For this report, 8 crystals that contain silicon were studied. Their densities of states near the Fermi level, as calculated with PBE in Elk, are shown in the table. Unlike the other columns, the mean atomic mass was not calculated in the runs but simply worked out from the formula.

```json
[
  {"crystal": "VSi", "structure": "Cmmm", "DOS within 0.2 eV of the Fermi level (states/eV per atom)": 0.711, "mean atomic mass (u)": 40},
  {"crystal": "TiNiSi2", "structure": "P4/mmm", "DOS within 0.2 eV of the Fermi level (states/eV per atom)": 0.479, "mean atomic mass (u)": 41},
  {"crystal": "CoRuSi2", "structure": "P4/mmm", "DOS within 0.2 eV of the Fermi level (states/eV per atom)": 0.437, "mean atomic mass (u)": 54},
  {"crystal": "NbVWSi6", "structure": "P2", "DOS within 0.2 eV of the Fermi level (states/eV per atom)": 0.376, "mean atomic mass (u)": 55},
  {"crystal": "TiTa2Si6", "structure": "C222", "DOS within 0.2 eV of the Fermi level (states/eV per atom)": 0.242, "mean atomic mass (u)": 64},
  {"crystal": "HfTa2Si6", "structure": "C222", "DOS within 0.2 eV of the Fermi level (states/eV per atom)": 0.214, "mean atomic mass (u)": 79},
  {"crystal": "PtSi", "structure": "Pnma", "DOS within 0.2 eV of the Fermi level (states/eV per atom)": 0.235, "mean atomic mass (u)": 112},
  {"crystal": "PtSi", "structure": "rock salt", "DOS within 0.2 eV of the Fermi level (states/eV per atom)": 0.434, "mean atomic mass (u)": 112}
]
```

The highest density of states near the Fermi level is found for VSi and the lowest for HfTa2Si6, with values of 0.711 states/eV per atom and 0.214 states/eV per atom. Crystals with a higher mean atomic mass mostly have a lower density of states near the Fermi level, although this is a tendency and not a strict rule. An exception is PtSi (rock salt): its mean atomic mass is higher than that of TiTa2Si6 (112 u against 64 u), yet its density of states near the Fermi level is higher (0.434 states/eV per atom against 0.242 states/eV per atom).